## Computed ionisation energy and electron affinity for films that contain arsenic

Here I report calculated ionisation energy and electron affinity for 12 films that contain arsenic. All values come from RPBE calculations carried out in VASP. For the crystal structures, I relied on a prior relaxation performed with PBEsol.

| crystal | crystal structure | film | ionisation energy (eV) | electron affinity (eV) |
|---|---|---|---|---|
| BaCa2As2(100) | Cmc2_1 | 9.3 Å | 2.9 | 2.39 |
| Li3As(111) | Cu3Au type | 4.5 Å | 4.0 | 3.99 |
| Ga3Sb2As(100) | Imm2 | 8.4 Å | 4.6 | 3.78 |
| Ga2SbAs(11-20) | R3m | 8.3 Å | 4.6 | 3.80 |
| Nb2AsP(010) | Imm2 | 3.4 Å | 4.7 | 4.67 |
| InAs(110) | zinc blende | 10.7 Å | 4.8 | 4.00 |
| AlBSbAs(11-20) | R3m | 7.7 Å | 4.9 | 4.27 |
| GaAs(110) | zinc blende | 6.0 Å | 4.9 | 4.63 |
| GaBAs2(11-20) | R3m | 7.4 Å | 4.9 | 4.26 |
| AlAs(110) | zinc blende | 6.0 Å | 5.3 | 4.98 |
| Al2InAsP2(11-20) | P3m1 | 6.0 Å | 5.3 | 4.81 |
| Al2AsP(11-20) | R3m | 5.9 Å | 5.4 | 5.03 |

In general, the ionisation energy is higher where the electron affinity is larger, although the trend is not strict. An exception: Nb2AsP(010) has a larger electron affinity than GaBAs2(11-20) (4.67 eV against 4.26 eV), yet its ionisation energy of 4.7 eV is lower than the 4.9 eV of GaBAs2(11-20). The 4 crystals that contain aluminium have a mean electron affinity of 4.77 eV, against 3.94 eV for the rest.